Listed below are the volume per atom and net spin moment per atom of 10 crystals of three elements, as calculated with PBEsol in VASP. No calculation is needed for the mean atomic mass, which follows from the formula alone.

<table>
<tr><th>crystal</th><th>structure</th><th>volume per atom (Å³)</th><th>mean atomic mass (u)</th><th>net moment per atom (μB)</th></tr>
<tr><td>MnFeNi2</td><td>Imm2</td><td>10.630</td><td>57.0</td><td>0.000</td></tr>
<tr><td>ScCrO3</td><td>R3c</td><td>10.321</td><td>29.0</td><td>0.000</td></tr>
<tr><td>TaMnFe</td><td>Amm2</td><td>12.475</td><td>97.2</td><td>0.020</td></tr>
<tr><td>Al2Ni3Pt3</td><td>Fmmm</td><td>12.837</td><td>101.9</td><td>0.126</td></tr>
<tr><td>Zn5NiO6</td><td>P3m1</td><td>11.713</td><td>40.1</td><td>0.168</td></tr>
<tr><td>MgMnTe4</td><td>P2_1/c</td><td>24.275</td><td>98.3</td><td>0.175</td></tr>
<tr><td>MgGa6Co6</td><td>P6/mmm</td><td>12.818</td><td>61.2</td><td>0.239</td></tr>
<tr><td>Co5CuO8</td><td>F-43m</td><td>9.111</td><td>34.7</td><td>0.271</td></tr>
<tr><td>PrZn3Si2</td><td>P6/mmm</td><td>16.927</td><td>65.5</td><td>0.381</td></tr>
<tr><td>BaCo3O4</td><td>Cmmm</td><td>14.323</td><td>47.3</td><td>0.524</td></tr>
</table>

At the top end of the volume per atom range stands MgMnTe4 with 24.275 Å³. The bottom end is Co5CuO8 with 9.111 Å³. Across the table, a larger volume per atom is mostly found in crystals whose mean atomic mass is higher. One exception is TaMnFe: its mean atomic mass is higher than that of BaCo3O4 (97.2 u against 47.3 u), yet its volume per atom is smaller, at 12.475 Å³ against 14.323 Å³. With a mean atomic mass of 101.9 u against 65.5 u for PrZn3Si2, Al2Ni3Pt3 has the higher mean atomic mass of the two. Here too the tendency fails, since the volume per atom of Al2Ni3Pt3 (12.837 Å³) is smaller than that of PrZn3Si2 (16.927 Å³). Similar mean atomic mass (97.2 u for TaMnFe, 98.3 u for MgMnTe4) goes here with a clearly different volume per atom (12.475 Å³ and 24.275 Å³).